Calculated formation energy and net spin moment per atom of crystals of space group Cmmm

The table covers 13 crystals of space group Cmmm. Its columns give the formation energy and net spin moment per atom, as calculated with PBE in VASP.

\begin{tabular}{lrr}
\hline
crystal & formation energy (eV/atom) & net moment per atom (μB) \\
\hline
Ta5CrC6 & -0.512 & 0.154 \\
CoPdF4 & -1.401 & 0.212 \\
Nb3V2Ni13 & -0.223 & 0.000 \\
VWS4 & -0.561 & 0.085 \\
Fe7Co5Ni2 & -0.018 & 2.106 \\
Y4ZrCo25 & -0.113 & 1.167 \\
CoCu & 0.186 & 0.809 \\
LuY2Fe3Ge6 & -0.507 & 0.373 \\
Ba3Ru2SnO9 & -1.899 & 0.281 \\
TiRuO4 & -1.967 & 0.224 \\
Lu4Fe13C4 & -0.085 & 1.071 \\
MnZn12Co & 0.006 & 0.000 \\
Li7VSn & -0.016 & 0.000 \\
\hline
\end{tabular}

Of the crystals in the table, CoCu has the highest formation energy, at 0.186 eV/atom. TiRuO4 has the lowest, at −1.967 eV/atom. Knowing the formation energy of a crystal in this table says little about its net spin moment per atom.